## Densities of states near the Fermi level for a set of crystals that contain tantalum

The table below lists the densities of states near the Fermi level of 7 crystals that contain tantalum, calculated with PBEsol in Quantum ESPRESSO. The structures used here come from an earlier relaxation with PBE, not with the method used for these values. Unlike the other columns, the mean atomic mass was not calculated but taken from the formula.

| crystal | DOS within 0.2 eV of the Fermi level (states/eV per atom) | mean atomic mass (u) |
|---|---|---|
| TaWSiC (R3m) | 0.72 | 101.2 |
| TaO2 (rutile) | 0.40 | 71.0 |
| TaMoN2 (P-3m1) | 0.40 | 76.2 |
| TaSi2 (Fddd) | 0.29 | 79.0 |
| HfTa3Si4 (Pmm2) | 0.46 | 104.2 |
| TiTa (Cmmm) | 1.82 | 114.4 |
| TaAlSiC (R3m) | 0.27 | 62.0 |

As a rule, a higher mean atomic mass goes with a higher density of states near the Fermi level in this table, with some exceptions. Compare TaSi2 and TaO2: the mean atomic mass is higher for TaSi2 (79.0 u, against 71.0 u), but the density of states near the Fermi level is lower (0.29 states/eV per atom, against 0.40 states/eV per atom). The lowest density of states near the Fermi level belongs to TaAlSiC, at 0.27 states/eV per atom. The highest belongs to TiTa, at 1.82 states/eV per atom.